Calculated values of ionisation energy and band gap across films with (100) faces

The table below collects the ionisation energy and band gap for 14 films with (100) faces. Every value comes from a PBE0@PBE calculation carried out in GPAW. The crystal structures used here had already been relaxed with PBE before these calculations were run.

```
crystal          crystal structure                   film  ionisation energy (eV)  band gap (eV)
BeO(100)                  P4_2/mnm                  4.6 Å                    8.56           7.68
MgZnF4(100)                   Cmmm                  6.7 Å                   11.44           7.46
Al2O3(100)                    C2/m                 17.4 Å                    8.60           6.77
HfO2(100)                 P4_2/nmc                 10.8 Å                    7.49           6.37
BAsO4(100)                     I-4                  6.9 Å                    8.75           6.27
Si2CN4(100)                   Aea2                  8.3 Å                    7.77           5.76
CaPbO2(100)                   Pmma                  4.9 Å                    4.83           3.78
GeSnO4(100)                P-42_1m                  9.3 Å                    9.72           3.73
Ga3As2P(100)                  Imm2                  4.0 Å                    6.15           3.15
Ge4Se5S3(100)                   C2                  5.1 Å                    6.79           2.99
Al4GaAs2P3(100)               Imm2                  7.9 Å                    6.31           2.66
Cd3TeSeS(100)                 Imm2                  6.6 Å                    6.28           2.64
SnPbSe2(100)                P4/nmm                  4.3 Å                    5.52           2.54
AlGa3BP5(100)                    –  9 Å, B at the surface                    6.27           2.20
```

Among the crystals listed, the largest band gap belongs to BeO(100) (7.68 eV) and the smallest band gap to AlGa3BP5(100) (2.20 eV). Across the table, crystals with a higher ionisation energy tend to have a larger band gap as well, although the trend is not strict. One departure from this trend is GeSnO4(100): its ionisation energy of 9.72 eV is higher than that of HfO2(100) (7.49 eV), yet its band gap, 3.73 eV, is smaller than the 6.37 eV of HfO2(100). For the 3 crystals that contain phosphorus, the mean band gap comes to 2.67 eV, against 5.09 eV for the other entries.